### Gap between filled and empty levels and outward shift of the neighbours for a set of point defects in crystals that contain tellurium

For 10 point defects in crystals that contain tellurium, the table gives the gap between filled and empty levels and outward shift of the neighbours. These are calculated values, obtained with PBE+D3(BJ) in GPAW.

\begin{tabular}{lrrrr}
\hline
crystal & crystal structure & defect & gap between filled and empty levels (eV) & mean outward shift of neighbours (Å) \\
\hline
Ga2In2TeSe3 & P3m1 & Se vacancy (site 2 of 3), cell of 31 atoms & 0.182 & 0.735 \\
WMoTeS3 & P3m1 & Te-on-Mo antisite, cell of 24 atoms & 0.000 & 0.210 \\
Ga3InTeSe3 & P3m1 & Ga vacancy (site 3 of 3), +2\% biaxial strain in the (0001) plane, cell of 31 atoms & 0.000 & 0.101 \\
Ga4TeSe3 & P3m1 & Te-on-Se antisite (site 3 of 3), cell of 32 atoms & 0.536 & 0.060 \\
Sb2Te3 & R-3m & Te-on-Sb antisite, cell of 35 atoms & 0.000 & 0.029 \\
MoTeS & P-3m1 & Mo vacancy, −0.8\% biaxial strain in the (0001) plane, cell of 23 atoms & 0.000 & -0.067 \\
W4TeSe7 & P3m1 & W vacancy (site 3 of 4), cell of 35 atoms & 0.000 & -0.084 \\
Bi3Te2Se & P3m1 & Se-on-Te antisite (site 4 of 4), cell of 36 atoms & 0.076 & -0.088 \\
Bi5SbTe6 & P3m1 & Te vacancy (site 6 of 6), cell of 35 atoms & 0.108 & -0.154 \\
GaInTe2 & P-6m2 & Ga-on-Te antisite (next to 3 In), cell of 32 atoms & 0.000 & -0.354 \\
\hline
\end{tabular}

Within this table, the outward shift of the neighbours and the gap between filled and empty levels look unrelated.